The table lists the band gaps of 10 crystals of three elements, calculated with PBE0@PBE in GPAW. We relax all structures with r2SCAN+D3(BJ) before these calculations. Unlike the other columns, the mean atomic mass follows from the formula rather than from the calculations.

```
crystal,structure,mean atomic mass (u),band gap (eV)
ZnSn5O6,P4mm,62.91,1.58
In3Se2S,Cm,89.08,1.83
GeSnO3,C2/m,47.87,1.90
W4SeS7,Cm,86.56,2.11
NbI2Cl2,Immm,83.52,2.51
GaInS2,P6_3mc,62.17,2.56
ZrIN,Pmmn,77.38,3.15
TeH2O4,P2_12_12_1,27.66,4.23
PHF2,P2_12_12_1,17.49,4.93
Si2H2O3,R-3,15.17,8.91
```

The mean atomic mass and the band gap mostly move in opposite directions across the table. One exception is W4SeS7 compared with ZnSn5O6. Its mean atomic mass is higher (86.56 u against 62.91 u), while its band gap is larger (2.11 eV against 1.58 eV). The pair of ZrIN and GeSnO3 likewise runs against the trend. Although ZrIN has a higher mean atomic mass (77.38 u, against 47.87 u), its band gap is larger, at 3.15 eV compared with 1.90 eV for GeSnO3. Averaged over the 3 crystals that contain hydrogen, the band gap is 6.02 eV. The other crystals average 2.23 eV.